## Calculated band gaps of crystals of space group Cm

The band gaps given here for 17 crystals of space group Cm are calculated values (LDA, ABINIT 10.8.3). All crystal structures were relaxed beforehand with r2SCAN. The column of mean atomic masses follows from the formulas and requires no calculation of the crystals.

\begin{tabular}{lrr}
\hline
crystal & band gap (eV) & mean atomic mass (u) \\
\hline
B3SbAsP & 0.7 & 43.3 \\
Ga3SbAsP & 0.1 & 72.8 \\
Al3SbAsP & 0.8 & 51.4 \\
CuAgSi4P6 & 0.0 & 39.1 \\
Al3GaP4 & 1.5 & 34.3 \\
TaNbN & 0.0 & 96.0 \\
BaZr2PbO6 & 3.3 & 62.3 \\
In3SbAsP & 0.0 & 95.4 \\
Si2GePb5 & 0.0 & 145.6 \\
Ga3InN4 & 1.0 & 47.5 \\
GaInH6N2F6 & 4.7 & 20.8 \\
Ta3Nb2VN3 & 0.0 & 91.3 \\
Si2GeSn5 & 0.0 & 90.3 \\
TaNbW2S5O3 & 0.0 & 70.8 \\
Si7Ge & 0.5 & 33.7 \\
CaNbVO6 & 2.6 & 31.1 \\
GaB3P4 & 0.4 & 28.3 \\
\hline
\end{tabular}

With some exceptions, the crystals with a higher mean atomic mass are those with a smaller band gap. BaZr2PbO6 and GaB3P4 do not follow this trend. BaZr2PbO6 has the higher mean atomic mass (62.3 u against 28.3 u), but its band gap is larger (3.3 eV against 0.4 eV). Averaged over the 3 crystals that contain oxygen, the band gap is 2.0 eV, while the other crystals give a mean of 0.7 eV. For B3SbAsP 0.7 eV, Al3SbAsP 0.8 eV, Ga3SbAsP 0.1 eV, In3SbAsP 0.0 eV, the band gap does not vary monotonically with the position of the exchanged element in its group.

Whether each of these crystals can be made is not determined by these calculations, and some are known only on paper.